**Films with (101) faces compared by work function and density of states near the Fermi level**

Here are 11 films with (101) faces, each with its work function and density of states near the Fermi level as calculated by LDA. The calculations were run in VASP. The atomic positions and cell shapes come from an earlier relaxation with PBEsol, a different method from the one used for the values themselves.

```
crystal         crystal structure                     film  work function (eV)  DOS within 0.2 eV of the Fermi level (states/eV per atom)
SrCo2P2(101)               I4/mmm                   10.6 Å                 4.6                                                        0.7
Ti5Pb2Sb8(101)                  –  11 Å, Pb at the surface                 4.2                                                        0.7
Th4CuAg(101)                    –   9 Å, Ag at the surface                 3.7                                                        1.3
SrNi2SbAs(101)                  –   8 Å, Sb at the surface                 4.6                                                        0.8
Cu2GeSe4(101)               I-42m                    9.5 Å                 5.6                                                        0.6
Th2Cu(101)                      –   9 Å, Cu at the surface                 3.5                                                        1.4
Th4ZnCu(101)                    –   9 Å, Zn at the surface                 3.6                                                        1.3
CoSn2(101)                 I4/mcm                   10.2 Å                 4.6                                                        0.7
TiSb2(101)                      –  11 Å, Sb at the surface                 4.5                                                        0.6
Ti5Sn2Sb8(101)                  –  11 Å, Sn at the surface                 4.3                                                        0.7
Zr2Si(101)                 I4/mcm                    8.2 Å                 3.6                                                        0.9
```

Of all the crystals in the table, Cu2GeSe4(101) has the largest work function, at 5.6 eV, and Th2Cu(101) has the smallest, at 3.5 eV. There is a general tendency in the table for a higher density of states near the Fermi level to go along with a smaller work function.

Compare SrNi2SbAs(101) and Ti5Pb2Sb8(101): the density of states near the Fermi level is higher for SrNi2SbAs(101) (0.8 states/eV per atom, against 0.7 states/eV per atom), while the work function is larger (4.6 eV, against 4.2 eV). The tendency does not hold for SrCo2P2(101) and TiSb2(101) either. Here SrCo2P2(101) is the crystal with the higher density of states near the Fermi level, 0.7 states/eV per atom as opposed to 0.6 states/eV per atom, while its work function (4.6 eV) is larger than that of TiSb2(101) (4.5 eV). If we separate the 3 crystals that contain thorium from the rest, the mean work function comes to 3.6 eV for that group and 4.5 eV for the others.